Ionisation energy, band gap and electron affinity of films with (001) faces that contain oxygen

For 13 films with (001) faces that contain oxygen I computed ionisation energy, band gap and electron affinity at the PBEsol level in VASP. The table gives the values. The crystal structures were relaxed beforehand with PBE.

| crystal | crystal structure | film | ionisation energy (eV) | band gap (eV) | electron affinity (eV) |
|---|---|---|---|---|---|
| ZrTiO4(001) | P2_1 | 10.3 Å | 4.4 | 2.634 | 1.717 |
| LaAsO3(001) | P2_1/m | 18.2 Å | 5.1 | 2.621 | 2.469 |
| NaBiO2(001) | C2/c | 4.8 Å | 4.8 | 2.329 | 2.494 |
| AlPO4(001) | P2_1 | 4.5 Å | 8.3 | 5.486 | 2.797 |
| HfO2(001) | P2_1/c | 10.5 Å | 7.2 | 4.181 | 3.043 |
| ZrO2(001) | P2_1/c | 8.0 Å | 7.2 | 3.888 | 3.276 |
| In2WO6(001) | P4_2/mnm | 19.3 Å | 4.8 | 1.244 | 3.570 |
| YNbO4(001) | P2/c | 10.6 Å | 7.2 | 3.488 | 3.748 |
| SiGeO4(001) | P2_1/c | 9.4 Å | 7.2 | 2.478 | 4.713 |
| TiO2(001) | I4_1/amd | 7.3 Å | 6.3 | 1.520 | 4.792 |
| Ti3Se2O4(001) | – | 7 Å, Se at the surface | 6.2 | 0.607 | 5.595 |
| Si2SnO6(001) | C2/c | 10.2 Å | 7.3 | 1.366 | 5.949 |
| GeO2(001) | P4_2/mnm | 4.4 Å | 6.9 | 0.464 | 6.482 |

I find the largest electron affinity for GeO2(001) (6.482 eV) and the smallest for ZrTiO4(001) (1.717 eV). In most cases a larger band gap goes along with a smaller electron affinity. This does not hold for YNbO4(001) and NaBiO2(001). Although YNbO4(001) has the larger band gap (3.488 eV against 2.329 eV), its electron affinity of 3.748 eV is larger than that of NaBiO2(001), 2.494 eV.